# Calculated mean nearest-neighbour distance and density for crystals of space group I-4

Below you'll find mean nearest-neighbour distance and density for 18 crystals of space group I-4. These are calculated values. I used MACE with MACE-MPA-0. The mean atomic mass column comes straight from the formula, not from the calculations.

```
crystal     mean atomic mass (u)  mean nearest-neighbour distance (Å)  density (g/cm³)
V2AsPO8                     28.0                                1.678             2.54
BPO4                        17.6                                1.483             2.64
Al2CdS4                     42.1                                2.315             3.01
GeSnS4                      53.3                                2.276             3.24
GaCuBS4                     38.9                                2.051             3.62
MgCu2SnS4                   49.8                                2.359             3.91
SiPbO4                      49.9                                1.721             4.31
CaCu2GeSe4                  69.5                                2.493             4.59
ZrTiSi2O8                   26.9                                1.736             4.62
TiAlAgTe4                   99.0                                2.673             4.84
ZnCu2SiSe4                  67.1                                2.379             5.09
AlAgSnTe4                  109.1                                2.705             5.22
ZnCu2GeSe4                  72.6                                2.434             5.33
ZnCu2GeTe4                  96.9                                2.614             5.68
HfSiGeSnO8                  43.8                                1.799             7.07
BaSrHfSnO6                  61.8                                2.215             7.20
CaHfTiPbO6                  57.0                                2.110             7.36
BaSrAu4O8                   81.5                                2.133             8.81
```

There is a rough trend. A larger mean nearest-neighbour distance mostly comes with a higher mean atomic mass. The trend breaks for Al2CdS4 and CaHfTiPbO6. Their mean nearest-neighbour distances are 2.315 Å and 2.110 Å, their mean atomic masses 42.1 u and 57.0 u. So Al2CdS4 has the larger mean nearest-neighbour distance but a lower mean atomic mass. The largest mean nearest-neighbour distance in the table belongs to AlAgSnTe4 (2.705 Å). The smallest belongs to BPO4 (1.483 Å).